# Distance to the site's neighbours, change in volume per atom and substitution energy across molybdenum-doped crystals that contain phosphorus

Ran 6 molybdenum-doped crystals that contain phosphorus in VASP 6.6.1 with r2SCAN. The table lists the resulting distance to the site's neighbours, change in volume per atom and substitution energy.

| crystal | crystal structure | defect | mean distance to neighbours (Å) | change in volume (%) | substitution energy (eV) |
|---|---|---|---|---|---|
| Nb2PC | P6_3/mmc | Mo-doped, cell of 32 atoms | 2.19 | -0.47 | 1.4 |
| Nb4As3P | C2 | Mo-doped, cell of 32 atoms | 2.58 | -0.58 | 1.1 |
| TaNbP2 | C2 | Mo-doped, cell of 36 atoms | 2.51 | -0.61 | 0.7 |
| TaNbAsP | Pc | Mo-doped, cell of 32 atoms | 2.55 | -0.61 | 1.1 |
| Nb2AsP | Cm | Mo-doped, cell of 24 atoms | 2.55 | -0.87 | 1.0 |
| TaNb3As2P2 | Cm | Mo-doped, cell of 24 atoms | 2.55 | -0.87 | 1.0 |

Sorting by substitution energy roughly sorts by change in volume per atom too. A higher substitution energy mostly goes with a larger change in volume per atom. One case that does not fit: Mo-doped Nb2AsP against Mo-doped TaNbP2. The substitution energy of Mo-doped Nb2AsP is higher (1.0 eV against 0.7 eV). Its change in volume per atom is smaller (-0.87 % against -0.61 %). All defects here are neutral. Energies refer to exchange of atoms with the pure elements.